## Band gaps of crystals that contain gallium from calculation

We calculate the band gaps of 11 crystals that contain gallium with HSE06, using the unnamed code, and collect the results in the table below. The crystal structures were relaxed with r2SCAN before these calculations. The column with the mean atomic mass follows from the formula and does not depend on the calculations.

| crystal | structure | band gap (eV) | mean atomic mass (u) |
|---|---|---|---|
| GaAuSe2 | I-42d | 0.23 | 106 |
| AlGa3Sb4 | Amm2 | 0.90 | 90 |
| GaAgSe2 | P3m1 | 0.78 | 84 |
| GaAgSe2 | I-42d | 1.41 | 84 |
| Ga6Sb3AsP2 | P31m | 0.00 | 77 |
| GaCuSe2 | I-42d | 1.36 | 73 |
| Ga2CoNi | P4/mmm | 0.00 | 64 |
| GaAlAs2 | I-42d | 2.08 | 62 |
| AgGaS2 | P3m1 | 1.79 | 60 |
| AlGaNi2 | Heusler | 0.00 | 54 |
| Ti2GaN | P6_3/mmc | 0.00 | 45 |

If you sort by mean atomic mass, the band gaps come out with no clear pattern.